For 9 films with (110) faces, we calculated the electron affinity and ionisation energy with PW91 as implemented in SIESTA. The crystal structures had been relaxed beforehand with a different method, PBEsol.

| crystal | crystal structure | film | electron affinity (eV) | ionisation energy (eV) |
|---|---|---|---|---|
| Y2Sc3N5(110) | I4/mmm | 9.3 Å | 2.86 | 2.928 |
| YSc4N5(110) | I4/mmm | 6.9 Å | 2.96 | 3.011 |
| Si2N2O(110) | – | 9 Å, N at the surface | 3.09 | 6.742 |
| ZrTiO4(110) | C2/m | 7.3 Å | 3.83 | 7.202 |
| GaCuSe2(110) | I-42d | 7.9 Å | 3.84 | 5.110 |
| Al5In2N7(110) | – | 11 Å, In at the surface | 3.95 | 4.479 |
| InAs(110) | zinc blende | 12.9 Å | 4.17 | 4.842 |
| In2Si2O7(110) | C2/m | 10.4 Å | 5.00 | 7.258 |
| SnSiO4(110) | C222_1 | 5.1 Å | 5.63 | 8.274 |

A higher ionisation energy generally goes with a larger electron affinity, although not in every case. The tendency does not hold for Si2N2O(110) and Al5In2N7(110). Although Si2N2O(110) has a higher ionisation energy, 6.742 eV compared with 4.479 eV, its electron affinity of 3.09 eV is smaller than the 3.95 eV of Al5In2N7(110). The same kind of deviation occurs for ZrTiO4(110) and InAs(110). ZrTiO4(110) shows the higher ionisation energy of the two, 7.202 eV compared with 4.842 eV. Its electron affinity is still smaller than that of InAs(110), 3.83 eV compared with 4.17 eV. Across the table, the ionisation energy spans from 2.928 eV for Y2Sc3N5(110) up to 8.274 eV for SnSiO4(110). ZrTiO4(110) and In2Si2O7(110) have nearly the same ionisation energy, 7.202 eV and 7.258 eV, but their electron affinity differs clearly, 3.83 eV against 5.00 eV.